Results for crystals that contain cobalt: bulk modulus, mean nearest-neighbour distance, maximum atomic spin moment and shear modulus

Using the unnamed code with PBE, we computed the bulk modulus, mean nearest-neighbour distance, maximum atomic spin moment and shear modulus of 9 crystals that contain cobalt. The table gives the values.

| crystal | bulk modulus (GPa) | mean nearest-neighbour distance (Å) | max. spin moment of an atom (μB) | shear modulus (GPa) |
|---|---|---|---|---|
| TiCo (CsCl type) | 165.5 | 2.585 | 0.979 | 69 |
| CoAu3 (Cu3Au type) | 136.6 | 2.867 | 1.925 | 17 |
| Mn2CoSi (F-43m) | 216.1 | 2.433 | 2.529 | 102 |
| MnCo (CsCl type) | 197.7 | 2.471 | 2.768 | 106 |
| AlFeCo2 (P4/mmm) | 185.9 | 2.469 | 2.749 | 100 |
| CoNiF4 (Cmmm) | 104.8 | 2.028 | 2.503 | 29 |
| Al2CoPt (P4/mmm) | 178.7 | 2.546 | 0.799 | 66 |
| AlCo2O4 (spinel) | 194.1 | 1.872 | 2.745 | 75 |
| FeCo2Si (Heusler) | 204.3 | 2.435 | 2.774 | 88 |

The bulk modulus was highest for Mn2CoSi (216.1 GPa) and lowest for CoNiF4 (104.8 GPa). On the whole, the bulk modulus tended to be higher where the shear modulus was higher. An exception to this was found in TiCo compared with Al2CoPt: 69 GPa against 66 GPa for the shear modulus, which is higher for TiCo, but 165.5 GPa against 178.7 GPa for the bulk modulus, which is lower for TiCo.